Set: 7 crystals of space group Pnnm. Quantities: band gap and lattice parameter c. Source: LDA calculations in SIESTA.

| crystal | band gap (eV) | c (Å) |
|---|---|---|
| FeTe2 | 0.000 | 3.8169 |
| NiSb2 | 0.000 | 3.8021 |
| MoSb2 | 0.000 | 3.1900 |
| LiAgS2 | 0.000 | 3.5634 |
| CrSb2 | 0.000 | 3.1451 |
| WSb2 | 0.000 | 3.0073 |
| Co2C | 0.000 | 2.8369 |

No clear trend links the lattice parameter c to the band gap here. The lattice parameter c is largest for FeTe2 and smallest for Co2C. The two values are 3.8169 Å and 2.8369 Å.